This table collects calculated band gaps for 7 crystals of space group P1. The method throughout is r2SCAN+rVV10, and the program is the unnamed code. The crystal structures were relaxed beforehand with r2SCAN, a different method from the one used for the values here. The mean atomic mass is not a result of the calculations. It follows directly from the chemical formula.

<table>
<tr><th>crystal</th><th>mean atomic mass (u)</th><th>band gap (eV)</th></tr>
<tr><td>ScGa11Ge6O30</td><td>36</td><td>3.4</td></tr>
<tr><td>Al3Ga2In3As2P6</td><td>56</td><td>1.5</td></tr>
<tr><td>AlGaIn2AsP3</td><td>62</td><td>1.3</td></tr>
<tr><td>Co6PtRh4Ir</td><td>96</td><td>0.0</td></tr>
<tr><td>Sc7Ga5Ge6O30</td><td>33</td><td>4.0</td></tr>
<tr><td>Al5Ga2InAs2P6</td><td>45</td><td>1.8</td></tr>
<tr><td>Al2In2As3P</td><td>67</td><td>1.4</td></tr>
</table>

The band gap ranges from 0.0 eV for Co6PtRh4Ir to 4.0 eV for Sc7Ga5Ge6O30. As a rule, crystals with a higher mean atomic mass have a smaller band gap, though the tendency is not strict. Compare Al2In2As3P with AlGaIn2AsP3: the mean atomic mass of Al2In2As3P is higher (67 u against 62 u), while its band gap is larger (1.4 eV against 1.3 eV). This runs against the tendency.